### Mean nearest-neighbour distance, minimum direct gap and layer spacing for a set of sheets that contain tin

We calculated the mean nearest-neighbour distance, minimum direct gap and layer spacing for 10 sheets that contain tin using rev-vdW-DF2 in Quantum ESPRESSO 7.5, and the results are gathered in the table.

```
crystal        form  mean nearest-neighbour distance (Å)  minimum direct gap (eV)  layer spacing (Å)
SnBiSbTe4  2 layers                                3.094                     0.45            13.9671
SnBiSbS4   2 layers                                2.786                     0.58            12.6598
SnTe       2 layers                                2.957                     0.32             8.3556
SnPbBr4    2 layers                                3.020                     2.39             6.4014
ZrSn2Se6   2 layers                                2.714                     0.59             6.1719
Sn2SeS3    2 layers                                2.608                     0.86             5.9907
GeSnSe2    4 layers                                2.642                     0.88             5.7190
PtSnSe2S2  3 layers                                2.480                     1.11             5.6476
PtSnS4     2 layers                                2.436                     1.21             5.5929
ZrSnF6     2 layers                                2.088                     4.14             5.2548
```

The layer spacing spans a range from 5.2548 Å for ZrSnF6 up to 13.9671 Å for SnBiSbTe4, which mark the smallest and largest values in the set. There is a general tendency for a larger mean nearest-neighbour distance to go with a larger layer spacing. Do not expect it to hold for every pair. SnPbBr4 runs against this trend. Its mean nearest-neighbour distance is larger than that of SnBiSbS4 (3.020 Å against 2.786 Å), yet its layer spacing is smaller (6.4014 Å against 12.6598 Å). Averaged over the 4 crystals that contain selenium, the layer spacing is 5.8823 Å, compared with 8.7053 Å for the rest.